Scope: 6 crystals that contain aluminium. Quantities: minimum optical phonon frequency, formation energy and isotopically pure lattice thermal conductivity at 300 K. Method: r2SCAN, run in the unnamed plane-wave code.

| crystal | min. optical phonon at Γ (cm⁻¹) | formation energy (eV/atom) | lattice thermal conductivity at 300 K, single isotopes (W/(m K)) |
|---|---|---|---|
| ScAlN2 (Pmmn) | 123 | -1.7245 | 11.41 |
| AlN (NiAs type) | 196 | -1.2929 | 52.48 |
| Al5As4P (Imm2) | 82 | -0.6538 | 51.89 |
| AlGa3InAs5 (R3m) | 41 | -0.4571 | 21.13 |
| AlGaSbP (P3m1) | 72 | -0.3765 | 33.12 |
| AlGa2InSb4 (Amm2) | 37 | -0.2273 | 17.37 |

The formation energy ranges from -1.7245 eV/atom for ScAlN2 to -0.2273 eV/atom for AlGa2InSb4. The minimum optical phonon frequency and the formation energy tend to move in opposite directions. Where the minimum optical phonon frequency is higher, the formation energy is mostly lower. AlN departs from the tendency relative to ScAlN2: a higher minimum optical phonon frequency (196 cm⁻¹ against 123 cm⁻¹) with a higher formation energy (-1.2929 eV/atom against -1.7245 eV/atom).